For 6 films that contain fluorine, the band gap and ionisation energy were calculated with LDA in CP2K 2026.2, and the results are collected in the table. Structural relaxation was done beforehand with PBE, a different method from that of the calculations themselves.

| crystal | crystal structure | film | band gap (eV) | ionisation energy (eV) |
|---|---|---|---|---|
| K2MgMnF6(110) | C2/m | 6.2 Å | 2.1 | 4.225 |
| Na4H3F(110) | P4/mmm | 12.0 Å | 3.5 | 4.614 |
| LaOF(110) | half-Heusler | 10.2 Å | 3.9 | 5.024 |
| CsRbGeF6(110) | F-43m | 6.4 Å | 5.9 | 8.290 |
| CaZnF4(001) | I4_1/a | 5.6 Å | 4.9 | 8.595 |
| MgZnF4(100) | P-42_1m | 9.5 Å | 4.3 | 9.359 |

On the whole, the ionisation energy and the band gap rise together: where the ionisation energy is higher, the band gap is mostly larger too. MgZnF4(100) and CsRbGeF6(110) go against this tendency. The ionisation energy of MgZnF4(100) is higher (9.359 eV against 8.290 eV), while its band gap is smaller: 4.3 eV against 5.9 eV. Among these crystals, the band gap is largest for CsRbGeF6(110) and smallest for K2MgMnF6(110), at 5.9 eV and 2.1 eV respectively.